Results for oxygen vacancies in crystals that contain oxygen: defect formation energy, outward shift of the neighbours and maximum shift of a host atom

For 10 oxygen vacancies in crystals that contain oxygen, the defect formation energy, outward shift of the neighbours and maximum shift of a host atom were calculated with MACE-MPA-0, using MACE 0.3.16. The results are given in the table below.

\begin{tabular}{lrrrrr}
\hline
crystal & crystal structure & defect & defect formation energy (eV) & mean outward shift of neighbours (Å) & max. shift of a host atom (Å) \\
\hline
HfO2 & P4\_2/nmc & O vacancy, +1\% biaxial strain in the (001) plane, cell of 23 atoms & 0.259 & 0.1 & 0.149 \\
GeO2 & Pnnm & O vacancy, −1\% biaxial strain in the (100) plane, cell of 23 atoms & 1.889 & 0.0 & 0.187 \\
SnSiO4 & Cmmm & O vacancy (4-fold site), cell of 23 atoms & 3.630 & -0.2 & 0.878 \\
SrTiGeO5 & P2\_1/c & O vacancy (site 3 of 5), cell of 31 atoms & 3.843 & 0.0 & 0.317 \\
GeSn3O8 & Immm & O vacancy (site 3 of 3), cell of 23 atoms & 4.039 & 0.0 & 0.222 \\
Hf2SiSnO8 & Imm2 & O vacancy (site 4 of 4), cell of 23 atoms & 4.186 & -0.1 & 0.777 \\
MgZnO2 & P3m1 & O vacancy (next to 1 Mg and 3 Zn), −4.5\% biaxial strain in the (0001) plane, cell of 35 atoms & 4.303 & -0.2 & 0.300 \\
Zr3HfO8 & Pmm2 & O vacancy (site 6 of 6), cell of 23 atoms & 5.719 & 0.1 & 0.098 \\
AlGa3O6 & Cm & O vacancy (site 6 of 6), cell of 29 atoms & 5.787 & -0.1 & 0.652 \\
ScAl3O6 & R3 & O vacancy (site 2 of 2), cell of 39 atoms & 7.009 & 0.1 & 0.156 \\
\hline
\end{tabular}

At the upper end of the defect formation energy values is the O vacancy in ScAl3O6, with 7.009 eV. At the lower end is the O vacancy in HfO2, with 0.259 eV. There is no clear connection between the defect formation energy and the maximum shift of a host atom of these crystals. Two crystals with nearly equal defect formation energy are the O vacancy in Zr3HfO8 (5.719 eV) and the O vacancy in AlGa3O6 (5.787 eV). Their maximum shift of a host atom still differs clearly: 0.098 Å for the O vacancy in Zr3HfO8, 0.652 Å for the O vacancy in AlGa3O6. All defects considered here are neutral. Their energies refer to atoms exchanged with the pure elements.